The table gives calculated values of the transverse speed of sound, elastic constant C11 and formation energy for 12 crystals of 5 elements. The calculations were done in SevenNet with SevenNet-0.

```
crystal,transverse speed of sound (km/s),C11 (GPa),formation energy (eV/atom)
RbZn2BCl2O3 (R32),1.92,78,-1.896
LaScAlBiO6 (R3),2.64,237,-2.702
ZrHfTiGeO8 (I-4),2.84,345,-2.935
LaLuYAlO6 (R3),2.96,244,-3.326
SrLi2MgP2O8 (P-3),3.71,154,-2.666
ScAlGaInS6 (R3),2.61,120,-0.950
BaAlGaH2O3 (P-62c),2.68,125,-1.701
Li2Ta3NbAg2O12 (R3),2.47,170,-2.307
TiTa2Nb2MoN6 (P-6),2.45,288,-0.860
CaLaTiAlO6 (F-43m),4.42,305,-3.235
Sr2Ti2P2OF2 (I4/mmm),3.02,205,-2.415
Li2MgPbP2O8 (P-3),3.04,147,-2.346
```

On the whole, the transverse speed of sound tends to be lower where the formation energy is higher. An exception is SrLi2MgP2O8: its formation energy is higher than that of LaLuYAlO6 (-2.666 eV/atom against -3.326 eV/atom), yet its transverse speed of sound is higher (3.71 km/s against 2.96 km/s). CaLaTiAlO6 has the highest transverse speed of sound in the table (4.42 km/s), while the lowest transverse speed of sound belongs to RbZn2BCl2O3 (1.92 km/s). If the table is split, the 3 crystals that contain lanthanum give a mean transverse speed of sound of 3.34 km/s, and the remaining crystals give 2.75 km/s.